### Table of volume per atom and formation energy for crystals that contain germanium

We calculated the volume per atom and formation energy of 10 crystals that contain germanium with PET-OMAD-S in UPET. The table collects the results.

<table>
<tr><th>crystal</th><th>volume per atom (Å³)</th><th>formation energy (eV/atom)</th></tr>
<tr><td>MoSiGe (P2_1/m)</td><td>14.684</td><td>−0.40</td></tr>
<tr><td>HfWSiGe (Pmmm)</td><td>16.144</td><td>−0.15</td></tr>
<tr><td>Pd8Ge4SnPb3 (Cm)</td><td>18.002</td><td>−0.43</td></tr>
<tr><td>Si5Ge6Sn (Pmm2)</td><td>22.266</td><td>0.03</td></tr>
<tr><td>Si2GeSn (P3m1)</td><td>23.895</td><td>0.10</td></tr>
<tr><td>Mg8GeSn3 (Pm-3m)</td><td>24.507</td><td>−0.22</td></tr>
<tr><td>GeSn2Se3 (P-3m1)</td><td>24.571</td><td>−0.37</td></tr>
<tr><td>Mg2Ge2SbAs2P (C2)</td><td>25.320</td><td>−0.19</td></tr>
<tr><td>Mg3ZnGe4Te12 (Pm)</td><td>28.747</td><td>−0.22</td></tr>
<tr><td>GeSnSb4Te8 (Cm)</td><td>31.874</td><td>−0.05</td></tr>
</table>

The volume per atom is largest for GeSnSb4Te8 (31.874 Å³) and smallest for MoSiGe (14.684 Å³). In this set, the volume per atom does not follow the formation energy in any clear way. The 4 crystals that contain silicon have a mean volume per atom of 19.247 Å³, the others one of 25.503 Å³.